### Results for point defects in crystals that contain boron: maximum atomic spin moment and gap between filled and empty levels

Here you find 7 point defects in crystals that contain boron, each with its maximum atomic spin moment and gap between filled and empty levels. These numbers come from HSE06 calculations run in VASP 6.6.1. For the geometry, we used structures that had already been relaxed with PBEsol.

```
crystal     crystal structure                                                                 defect  max. spin moment of an atom (μB)  gap between filled and empty levels (eV)
BN                   wurtzite                                             Zn-doped, cell of 36 atoms                             0.156                                       0.0
BP                       Imm2   P vacancy, −1.2% biaxial strain in the (110) plane, cell of 31 atoms                             0.192                                       0.0
GaBAsP                    R3m  P vacancy, −1.2% biaxial strain in the (0001) plane, cell of 27 atoms                             0.295                                       0.6
BSb                         –                                      Si-doped, sheet, cell of 32 atoms                             0.139                                       0.7
Li3BS3                   Pnma                                             Si-doped, cell of 28 atoms                             0.233                                       2.0
LaSc3B4O12                R32                                                                 25% Ge                             0.350                                       2.1
GdB3O6                   C2/c                                              Y-doped, cell of 40 atoms                             6.848                                       7.5
```

On the whole, a larger gap between filled and empty levels tends to come with a larger maximum atomic spin moment. Si-doped BSb and the P vacancy in BP go against this tendency. With a gap between filled and empty levels of 0.7 eV, Si-doped BSb is above the P vacancy in BP (0.0 eV), while the maximum atomic spin moment of Si-doped BSb, 0.139 μB, is smaller than that of the P vacancy in BP, 0.192 μB.